Listed here are the electron affinity, band gap and ionisation energy of 7 films that contain sulfur, each value calculated with TPSS in VASP 6.6.1. All calculations start from structures that I relaxed earlier with r2SCAN.

```
crystal        crystal structure    film  electron affinity (eV)  band gap (eV)  ionisation energy (eV)
Mg2SeS(100)                 Pmmn   5.6 Å                     3.9           0.71                     4.7
Pb5Se2S3(010)               Immm  12.2 Å                     3.1           1.32                     4.4
Pb2SeS(100)               P4/nmm   6.4 Å                     3.7           0.79                     4.5
BeS(10-10)              wurtzite   8.9 Å                     2.8           3.69                     6.5
K2S(111)            antifluorite   4.2 Å                     1.0           2.06                     3.1
ThSO(100)                 P4/nmm   9.8 Å                     2.9           1.97                     4.9
Cd3SeS2(010)                Imm2  18.8 Å                     4.5           1.31                     5.8
```

In most pairs of crystals, the one with the larger band gap has the smaller electron affinity. I note BeS(10-10) and K2S(111) as one departure from the rule. The band gap of BeS(10-10) (3.69 eV) is larger than that of K2S(111) (2.06 eV), and still its electron affinity, 2.8 eV, is larger than 1.0 eV.